# Minimum direct gap, electron affinity and ionisation energy computed for films that contain titanium

Calculations with HSE06 in VASP yielded the minimum direct gap, electron affinity and ionisation energy of 12 films that contain titanium, which are listed below. The structures entering these calculations had been optimized with r2SCAN.

| crystal | crystal structure | film | minimum direct gap (eV) | electron affinity (eV) | ionisation energy (eV) |
|---|---|---|---|---|---|
| TiRhAs(110) | half-Heusler | 6.2 Å | 0.29 | 3.85 | 4.14 |
| HfTiO4(010) | P2_12_12 | 5.1 Å | 4.54 | 3.21 | 7.75 |
| TiSnS4(110) | Imma | 7.5 Å | 1.44 | 5.25 | 6.69 |
| Li2TiF6(001) | P4_2/mnm | 18.1 Å | 6.71 | 3.27 | 9.98 |
| TiGeO4(010) | Cmmm | 9.6 Å | 2.31 | 6.22 | 8.53 |
| TiSiC2(11-20) | P3m1 | 6.5 Å | 1.62 | 2.95 | 4.56 |
| TiRuTe(110) | half-Heusler | 10.7 Å | 0.88 | 3.50 | 4.38 |
| TiO2(010) | Pbca | 9.2 Å | 4.13 | 4.81 | 8.93 |
| ThTi2O6(010) | C2/m | 7.6 Å | 4.77 | 2.66 | 7.42 |
| SrCaTi2O6(100) | I-42m | 8.1 Å | 3.91 | 3.21 | 7.12 |
| ZrTiO4(001) | C2/m | 7.2 Å | 4.65 | 2.73 | 7.20 |
| HfTiS4(010) | Cmmm | 8.4 Å | 1.34 | 5.48 | 6.81 |

There is a tendency for the minimum direct gap to increase along with the ionisation energy: crystals with a higher ionisation energy mostly have a larger minimum direct gap. Not all crystals follow this pattern. The ionisation energy is higher for TiGeO4(010) (8.53 eV) than for ZrTiO4(001) (7.20 eV), whereas the minimum direct gap of TiGeO4(010) (2.31 eV) is smaller than that of ZrTiO4(001) (4.65 eV). TiO2(010) and ThTi2O6(010) likewise do not follow the tendency. With 8.93 eV, the ionisation energy of TiO2(010) is higher than the 7.42 eV of ThTi2O6(010), but its minimum direct gap (4.13 eV) is smaller than that of ThTi2O6(010) (4.77 eV). Among the crystals considered, Li2TiF6(001) has the highest ionisation energy (9.98 eV) and TiRhAs(110) the lowest (4.14 eV).